Maximum atomic spin moment and mean nearest-neighbour distance for a set of crystals of two elements

The table lists 13 crystals of two elements. For each one it gives the maximum atomic spin moment and mean nearest-neighbour distance. All values were calculated with rev-vdW-DF2 in VASP.

| crystal | structure | max. spin moment of an atom (μB) | mean nearest-neighbour distance (Å) |
|---|---|---|---|
| MnCl3 | R-3 | 3.67 | 2.37 |
| CrCl3 | R-3 | 2.84 | 2.34 |
| MnTe2 | P6_3/mmc | 2.80 | 2.68 |
| CoCl2 | fluorite | 2.45 | 2.62 |
| CrS2 | Fd-3m | 2.27 | 2.34 |
| FeTe | P4/nmm | 1.98 | 2.57 |
| VBr3 | R-3 | 1.91 | 2.53 |
| VCo | CsCl type | 1.18 | 2.49 |
| ReTe2 | CdI2 type | 1.01 | 2.71 |
| TiBr3 | R-3 | 0.85 | 2.57 |
| VTe2 | P6_3mc | 0.80 | 2.69 |
| NiBr3 | R-3 | 0.65 | 2.44 |
| AlCo | Cm | 0.31 | 2.43 |

In this set, the maximum atomic spin moment does not track the mean nearest-neighbour distance. The two seem unrelated. MnCl3 has the largest maximum atomic spin moment in the table, at 3.67 μB. AlCo has the smallest, at 0.31 μB. By mean nearest-neighbour distance, MnTe2 and VTe2 are almost twins, at 2.68 Å and 2.69 Å. By maximum atomic spin moment they are not. It is 2.80 μB for MnTe2 and 0.80 μB for VTe2.